The table lists transverse speed of sound, shear modulus and minimum direct gap for 8 crystals of space group F-43m, calculated with PBEsol in GPAW.

| crystal | transverse speed of sound (km/s) | shear modulus (GPa) | minimum direct gap (eV) |
|---|---|---|---|
| CsRbNaYCl6 | 1.93 | 11.29 | 5.047 |
| SiGeO4 | 4.07 | 39.07 | 3.979 |
| MgSc4ZnO8 | 4.36 | 75.88 | 3.564 |
| SnSiO4 | 2.93 | 22.26 | 2.976 |
| KBaNbPbO6 | 3.52 | 83.46 | 1.563 |
| Si7PbC8 | 5.74 | 152.63 | 1.501 |
| CsNaGeCl6 | 1.67 | 7.73 | 1.461 |
| CsNaGeH6 | 1.99 | 11.26 | 1.053 |

Where the shear modulus is higher, the transverse speed of sound is usually higher too. Compared with CsNaGeH6, CsRbNaYCl6 has a higher shear modulus (11.29 GPa, 11.26 GPa) and still a lower transverse speed of sound (1.93 km/s, 1.99 km/s). Mean shear modulus: 10.09 GPa for the 3 crystals that contain sodium, 74.66 GPa for the others.